# Table of formation energy, net spin moment per atom and volume per atom for crystals that contain lanthanum

The following data cover 8 crystals that contain lanthanum. Their formation energy, net spin moment per atom and volume per atom were calculated with PBEsol, using Quantum ESPRESSO.

```
crystal              formation energy (eV/atom)  net moment per atom (μB)  volume per atom (Å³)
La3TiAl2O9 (P4/mmm)                      -3.356                      0.05                  11.2
La2TiGaO6 (P4/mmm)                       -2.999                      0.06                  11.8
LaTiO3 (P3m1)                            -2.950                      0.20                  12.9
La2AlRuO6 (I4/m)                         -2.773                      0.10                  11.4
La2CoGeO6 (P4/mmm)                       -2.446                      0.15                  11.3
LaNi2Pd3 (Cmmm)                          -0.431                      0.19                  16.3
La2Zn2CoNi7 (P-6m2)                      -0.263                      0.15                  14.2
La3Mn3Al2C2 (P-4m2)                       0.209                      0.70                  19.1
```

The values of formation energy span the interval between La3TiAl2O9, with -3.356 eV/atom, and La3Mn3Al2C2, with 0.209 eV/atom. On the whole, a larger volume per atom goes with a higher formation energy.

The tendency does not hold for La2TiGaO6 and La2CoGeO6. Here the crystal with the larger volume per atom, La2TiGaO6 (11.8 Å³ against 11.3 Å³), has the lower formation energy (-2.999 eV/atom against -2.446 eV/atom). For the 5 crystals that contain oxygen, the formation energy averages -2.905 eV/atom. The remaining entries average -0.162 eV/atom.